The table below lists the band gap and effective hole mass of 11 single layers, calculated with PBE+D3(BJ) in GPAW 26.7.0.

```
crystal,band gap (eV),hole mass (mₑ)
BiI3,2.6,1.6
CdI2,2.4,0.7
Pt3SnS8,1.3,0.7
AgSbP2Se6,1.3,0.9
Bi2Sb2Te4SeS,0.9,0.4
ScSb3Te4Se2,0.8,0.7
InSbSe3,0.7,0.4
CaBiS2F,0.7,0.1
Ga2Sb4Te3Se6,0.7,0.6
SiPbCS,0.6,0.5
HfTiS4,0.4,0.2
```

Among the crystals considered, BiI3 has the largest band gap (2.6 eV) and HfTiS4 the smallest (0.4 eV). Crystals with a larger band gap tend to have a larger effective hole mass as well. Not all crystals follow this pattern. The band gap is larger for Bi2Sb2Te4SeS (0.9 eV) than for Ga2Sb4Te3Se6 (0.7 eV), whereas the effective hole mass of Bi2Sb2Te4SeS (0.4 mₑ) is smaller than that of Ga2Sb4Te3Se6 (0.6 mₑ). CaBiS2F and SiPbCS likewise do not follow the tendency. With 0.7 eV, the band gap of CaBiS2F is larger than the 0.6 eV of SiPbCS, but its effective hole mass (0.1 mₑ) is smaller than that of SiPbCS (0.5 mₑ).